Below are 18 crystals that contain magnesium with their formation energy and elastic constant C13, each calculated in MACE using MACE-MPA-0.

```json
[
  {"crystal": "MgHfO3 (P4/mbm)", "formation energy (eV/atom)": -3.01, "C13 (GPa)": 84.9},
  {"crystal": "Mg2TiSiO6 (R3)", "formation energy (eV/atom)": -2.91, "C13 (GPa)": 72.9},
  {"crystal": "MgSiO3 (R32)", "formation energy (eV/atom)": -2.75, "C13 (GPa)": 101.7},
  {"crystal": "MgAl3GaCdO8 (R3m)", "formation energy (eV/atom)": -2.63, "C13 (GPa)": 98.8},
  {"crystal": "Mg2CuO3 (P-3m1)", "formation energy (eV/atom)": -2.01, "C13 (GPa)": 93.4},
  {"crystal": "MgZn2O3 (P6_3mc)", "formation energy (eV/atom)": -1.97, "C13 (GPa)": 91.0},
  {"crystal": "MgGeSn2O6 (R3)", "formation energy (eV/atom)": -1.80, "C13 (GPa)": 82.6},
  {"crystal": "MgZnCuO3 (P3m1)", "formation energy (eV/atom)": -1.60, "C13 (GPa)": 76.9},
  {"crystal": "MgSeO (R3)", "formation energy (eV/atom)": -1.38, "C13 (GPa)": 43.9},
  {"crystal": "Mg5Se2S3 (R3m)", "formation energy (eV/atom)": -1.34, "C13 (GPa)": 34.2},
  {"crystal": "Mg3PbS4 (R3m)", "formation energy (eV/atom)": -1.13, "C13 (GPa)": 30.0},
  {"crystal": "MgZn4S5 (I-4)", "formation energy (eV/atom)": -0.93, "C13 (GPa)": 57.6},
  {"crystal": "Mg2Cd4Se3S3 (P-3m1)", "formation energy (eV/atom)": -0.77, "C13 (GPa)": 42.9},
  {"crystal": "MgZnHgS3 (P3m1)", "formation energy (eV/atom)": -0.76, "C13 (GPa)": 38.5},
  {"crystal": "MgZn2Te3 (P3m1)", "formation energy (eV/atom)": -0.62, "C13 (GPa)": 25.7},
  {"crystal": "MgGeBiN (P3m1)", "formation energy (eV/atom)": -0.13, "C13 (GPa)": 20.0},
  {"crystal": "CaMg4Sc (P-6m2)", "formation energy (eV/atom)": -0.03, "C13 (GPa)": 20.2},
  {"crystal": "MgGeSeC (R3m)", "formation energy (eV/atom)": 0.27, "C13 (GPa)": 24.8}
]
```

The formation energy ranges from −3.01 eV/atom for MgHfO3 to 0.27 eV/atom for MgGeSeC. Sorting by formation energy roughly reverses the order by elastic constant C13: the higher the formation energy, the lower the elastic constant C13, on the whole.

Not every pair follows the rule. The formation energy of MgZn2O3 is higher than that of Mg2TiSiO6, −1.97 eV/atom against −2.91 eV/atom, yet its elastic constant C13, 91.0 GPa, is higher than that of Mg2TiSiO6, 72.9 GPa. The 9 crystals that contain oxygen have a mean formation energy of −2.23 eV/atom, the rest −0.60 eV/atom.